This file holds minimum direct gaps for 11 crystals that contain fluorine. The values come from WC calculations run in FLEUR MaX-R8.1. Structure relaxation was done with PBEsol prior to the calculations listed here. The column for mean atomic mass is taken from the formula. No calculation was needed for it.

| crystal | structure | minimum direct gap (eV) | mean atomic mass (u) |
|---|---|---|---|
| PbBrF | P4/nmm | 2.47 | 102.03 |
| RbF | rock salt | 5.85 | 52.23 |
| Rb2KAlF6 | Fm-3m | 6.66 | 35.10 |
| CsNaF2 | R-3m | 5.70 | 48.47 |
| TlSnF3 | cubic perovskite | 1.54 | 76.02 |
| KNaF2 | R-3m | 6.17 | 25.02 |
| RbNaF2 | R-3m | 5.80 | 36.61 |
| Na2ScInF6 | Fm-3m | 2.53 | 31.97 |
| BaCuTeF | P4/nmm | 0.84 | 86.87 |
| SnF2 | P4_12_12 | 3.70 | 52.24 |
| CsF | rock salt | 5.70 | 75.95 |

Crystals with a higher mean atomic mass mostly have a smaller minimum direct gap. There are exceptions. One exception is RbF. It has a higher mean atomic mass than Na2ScInF6 (52.23 u against 31.97 u), but its minimum direct gap is larger (5.85 eV against 2.53 eV). TlSnF3 and CsF are close in mean atomic mass, with 76.02 u and 75.95 u. Still, their values of minimum direct gap are far apart, 1.54 eV and 5.70 eV.